I calculated the elastic constant C11 and minimum optical phonon frequency of 7 crystals that contain silicon with PET-OMat-S, using UPET 0.3.1, and the values are collected below.

| crystal | structure | C11 (GPa) | min. optical phonon at Γ (cm⁻¹) |
|---|---|---|---|
| HfSi3Ge2C2 | R3m | 190.66 | 40.08 |
| Lu2FeRuSi2 | P-4m2 | 186.02 | 89.55 |
| Co2IrSi6 | P-3m1 | 203.95 | 83.72 |
| In2Si | antifluorite | 53.47 | 99.87 |
| TiMoSi2 | R-3m | 181.84 | 120.20 |
| Ni2PdRuSi8 | P4/mmm | 170.48 | 111.38 |
| TiCoRu3Si10 | R3m | 185.56 | 59.35 |

Broadly, the elastic constant C11 falls as the minimum optical phonon frequency rises across the table, though not in every case. TiMoSi2 and In2Si go against this. TiMoSi2 has the higher minimum optical phonon frequency of the two (120.20 cm⁻¹ against 99.87 cm⁻¹), but its elastic constant C11 of 181.84 GPa is higher than the 53.47 GPa of In2Si.